The calculations covered 12 crystals that contain barium. They were done in the unnamed plane-wave code with PBEsol. The table records the band gap, basal-plane lattice thermal conductivity at 300 K and density for each.

\begin{tabular}{lrrrr}
\hline
crystal & structure & band gap (eV) & basal-plane lattice thermal conductivity at 300 K (W/(m K)) & density (g/cm³) \\
\hline
Ba3HfSn2O9 & P-3m1 & 2.7 & 5.1 & 7.623 \\
Ba2HfTiO6 & P4mm & 2.5 & 5.9 & 7.312 \\
Ba3TiSn2O9 & P-3m1 & 2.7 & 5.6 & 6.904 \\
Ba2TiSnO6 & P4mm & 2.6 & 6.1 & 6.669 \\
BaWO4 & I4\_1/a & 4.7 & 2.3 & 6.486 \\
Ba3Zr2TiO9 & P-3m1 & 2.6 & 4.9 & 6.281 \\
Ba2ZrTiO6 & P4mm & 2.4 & 5.1 & 6.224 \\
BaSe3 & P-42\_1m & 0.9 & 1.1 & 5.770 \\
BaO & P6\_3/mmc & 2.2 & 4.5 & 5.278 \\
BaMoO4 & I4\_1/a & 4.0 & 2.4 & 5.029 \\
Ba3SeS2 & P-3m1 & 1.9 & 3.9 & 4.682 \\
BaS3 & P-42\_1m & 1.3 & 1.8 & 4.099 \\
\hline
\end{tabular}

The highest basal-plane lattice thermal conductivity at 300 K belonged to Ba2TiSnO6. It came to 6.1 W/(m K). The lowest belonged to BaSe3, at 1.1 W/(m K). We saw a tendency in the table. Where the basal-plane lattice thermal conductivity at 300 K was higher, the density was mostly higher too. Compare Ba2TiSnO6 with Ba3HfSn2O9. The basal-plane lattice thermal conductivity at 300 K of Ba2TiSnO6 was 6.1 W/(m K), that of Ba3HfSn2O9 was 5.1 W/(m K). The density came to 6.669 g/cm³ and 7.623 g/cm³. So the density of Ba2TiSnO6 was lower, against the tendency. BaO was another exception. Its basal-plane lattice thermal conductivity at 300 K was higher than that of BaWO4 (4.5 W/(m K) against 2.3 W/(m K)). Yet its density was lower than that of BaWO4 (5.278 g/cm³ against 6.486 g/cm³). The mean basal-plane lattice thermal conductivity at 300 K was 5.5 W/(m K) for the 5 crystals that contain titanium. It was 3.0 W/(m K) for all other crystals.